We consider 16 sheets that contain sulfur. Their effective electron mass and band gap, given in the table, are results of rev-vdW-DF2 calculations carried out in VASP.

```
crystal              form  electron mass (mₑ)  band gap (eV)
Ge5Sn3Se4S4      2 layers               0.261            0.4
Sn4Te2SeS    single layer               0.186            0.6
Ge5Sn3Se5S3      2 layers               0.246            0.7
Sb4Te4SeS    single layer               0.109            0.9
ZrS2             5 layers               0.507            0.9
In4Te2SeS    single layer               0.189            0.9
Hf2SnS6          2 layers               0.466            0.9
Ga2SeS           4 layers               0.173            1.0
WS2              5 layers               0.564            1.1
MoS2             3 layers               0.680            1.1
BiSbS2I2         2 layers               0.304            1.5
Mo4Se7S      single layer               0.623            1.5
SnPS3            2 layers               0.732            1.6
WMoS4        single layer               0.433            1.8
GaInS2       single layer               0.219            1.9
Ga4Se3S      single layer               0.183            2.0
```

No consistent connection between the band gap and the effective electron mass can be discerned in these data.